In the following table I have gathered the distance to the site's neighbours, density of states near the Fermi level and change in volume per atom of 8 point defects in crystals that contain molybdenum, which were obtained from LAK calculations carried out in VASP 6.6.1.

| crystal | crystal structure | defect | mean distance to neighbours (Å) | DOS within 0.4 eV of the Fermi level (states/eV per atom) | change in volume (%) |
|---|---|---|---|---|---|
| MoN | P6_3mc | 12.5% Ir | 2.288 | 0.34 | 1.15 |
| W7Mo | P-4m2 | 3.57% Zr | 2.990 | 0.39 | 1.03 |
| MoB2 | P6/mmm | C-doped, cell of 24 atoms | 1.643 | 0.47 | 0.29 |
| ZrMoN2 | P-6m2 | O-doped, cell of 36 atoms | 2.355 | 0.43 | 0.28 |
| TiMoN2 | P-6m2 | 25% C, +0.8% biaxial strain in the (0001) plane | 2.173 | 0.42 | 0.18 |
| W3MoSi5Ge3 | Cm | 16.7% Zn | 2.673 | 0.24 | -0.01 |
| CrMoN2 | P6_3/mmc | 25% Ti | 2.134 | 0.65 | -0.44 |
| MoP | P6_3/mmc | 25% C | 2.299 | 0.41 | -7.51 |

There is no clear link between the change in volume per atom and the density of states near the Fermi level in the data collected here.